### Crystals that contain oxygen: minimum direct gaps

This table covers 16 crystals that contain oxygen. Its columns give the minimum direct gaps, computed with LDA+U using GPAW. All structures had already been relaxed with r2SCAN. The values here were calculated on those structures. The mean atomic mass is not a calculated result. It follows directly from the formula.

| crystal | structure | minimum direct gap (eV) | mean atomic mass (u) |
|---|---|---|---|
| GaBO3 | R-3c | 4.1 | 25.71 |
| ScBiO3 | R3m | 3.3 | 60.39 |
| LaVO4 | I4_1/amd | 3.3 | 42.31 |
| YVO4 | I4_1/amd | 3.1 | 33.97 |
| MgZnO2 | R-3m | 3.0 | 30.42 |
| BiVO4 | I4_1/amd | 2.8 | 53.99 |
| ScVO4 | I4_1/amd | 2.8 | 26.65 |
| LiAlO2 | P3m1 | 2.1 | 16.48 |
| Li2TaNbO6 | Fm-3m | 1.9 | 38.37 |
| AlInCu2O4 | P2/m | 1.5 | 41.61 |
| CoHO2 | Cmcm | 1.4 | 22.98 |
| Cu2PbO2 | I4_1/amd | 1.2 | 73.26 |
| Li2NbBiO6 | Fm-3m | 1.1 | 41.18 |
| GaInCu2O4 | P2/m | 0.9 | 46.95 |
| Li2NbVO6 | Fm-3m | 0.8 | 25.37 |
| CuBiSeO | P4/nmm | 0.4 | 91.87 |

Now compare the mean atomic mass with the minimum direct gap. In this table there is no clear relation between them. Compare LaVO4 and AlInCu2O4. Their mean atomic mass is nearly the same, 42.31 u and 41.61 u. Their minimum direct gap is clearly different, 3.3 eV and 1.5 eV.